Computed volume per atom and density for crystals of space group I4mm

Calculations with PET-MAD-S 1.6 in UPET 0.3.1 provided the volume per atom and density of the 11 crystals of space group I4mm listed here.

| crystal | volume per atom (Å³) | density (g/cm³) |
|---|---|---|
| Cs2AgBiI5Br | 42.944 | 5.02 |
| ZrHfCu | 18.882 | 9.77 |
| BePb4Se4S | 27.777 | 7.09 |
| HfMoO5 | 19.048 | 4.41 |
| Cs2SnI4BrCl | 41.564 | 4.47 |
| Rb2SnI4BrCl | 39.620 | 4.25 |
| LaScInN3 | 14.471 | 6.52 |
| CdSnPbSe3 | 26.965 | 6.93 |
| K2SnI4BrCl | 38.312 | 3.95 |
| Ti3Cu4W | 13.962 | 8.65 |
| NiCuRu | 11.919 | 10.37 |

Crystals with a higher density mostly have a smaller volume per atom. Cs2AgBiI5Br does not follow this tendency: its density is higher than that of K2SnI4BrCl (5.02 g/cm³ compared with 3.95 g/cm³), yet its volume per atom is larger (42.944 Å³ compared with 38.312 Å³). Although Cs2AgBiI5Br has the larger volume per atom, it is denser than K2SnI4BrCl because its atoms are heavier on average, at 129.7 u against 91.1 u.